Using PET-MAD-S 1.6 as implemented in UPET 0.3.1, we computed the surface energy and mean nearest-neighbour distance of 15 films with (11-20) faces, and the table shows them side by side.

| crystal | crystal structure | film | surface energy (J/m²) | mean nearest-neighbour distance (Å) |
|---|---|---|---|---|
| HfNbC2(11-20) | P-6m2 | 8.0 Å | 3.596 | 2.1624 |
| Ta2AsP(11-20) | P-6m2 | 8.3 Å | 2.334 | 2.5015 |
| Ti(11-20) | P6/mmm | 11.4 Å | 2.323 | 2.6616 |
| Nb2CS(11-20) | P6_3/mmc | 6.5 Å | 2.026 | 2.2278 |
| ZnAl4Pd(11-20) | R-3m | 8.3 Å | 1.345 | 2.5107 |
| LaYO3(11-20) | P3m1 | 7.6 Å | 1.146 | 2.2193 |
| Ag(11-20) | P6_3/mmc | 8.6 Å | 1.087 | 2.8204 |
| PtTeSe(11-20) | P3m1 | 7.8 Å | 0.975 | 2.5252 |
| ZnSiP2(11-20) | R3m | 5.7 Å | 0.805 | 2.2192 |
| CaGa2GeTe(11-20) | P6_3mc | 6.4 Å | 0.703 | 2.6169 |
| CaMg2Bi2(11-20) | P-3m1 | 7.1 Å | 0.650 | 2.9603 |
| AlInAs2(11-20) | P3m1 | 4.1 Å | 0.523 | 2.4501 |
| GaInSbAs(11-20) | R3m | 4.4 Å | 0.470 | 2.5134 |
| MgZnSeS(11-20) | P3m1 | 4.1 Å | 0.453 | 2.3125 |
| ZnCdSe2(11-20) | P3m1 | 8.3 Å | 0.305 | 2.4592 |

In this table, mean nearest-neighbour distance and surface energy show no clear relation.